## Maximum atomic spin moments of crystals of space group Fm-3m, calculated values

For 12 crystals of space group Fm-3m, the maximum atomic spin moments given below were calculated at the r2SCAN level using VASP. The crystal structures had been relaxed beforehand with LDA. Unlike the other columns, the mean atomic mass is determined by the formula alone.

| crystal | max. spin moment of an atom (μB) | mean atomic mass (u) |
|---|---|---|
| Cs2TlNiF6 | 1.3 | 64 |
| Cs2TlFeF6 | 4.2 | 64 |
| FeCoPb2O6 | 3.0 | 63 |
| Mn6GaAgN2 | 3.1 | 54 |
| La2MnRuO6 | 2.8 | 53 |
| Mn6ZnGaN2 | 2.9 | 49 |
| Ba2FeCoO6 | 2.9 | 49 |
| La2TiMnO6 | 1.5 | 48 |
| La2AlFeO6 | 2.5 | 46 |
| Sr2FeCoO6 | 3.0 | 39 |
| Sr2TiMnO6 | 2.7 | 37 |
| Ca2FeCoO6 | 3.0 | 29 |

The maximum atomic spin moment and the mean atomic mass of these crystals do not appear to be related in any systematic way. Of the crystals listed, 6 contain iron. Their mean maximum atomic spin moment is 3.1 μB, while that of the others is 2.4 μB.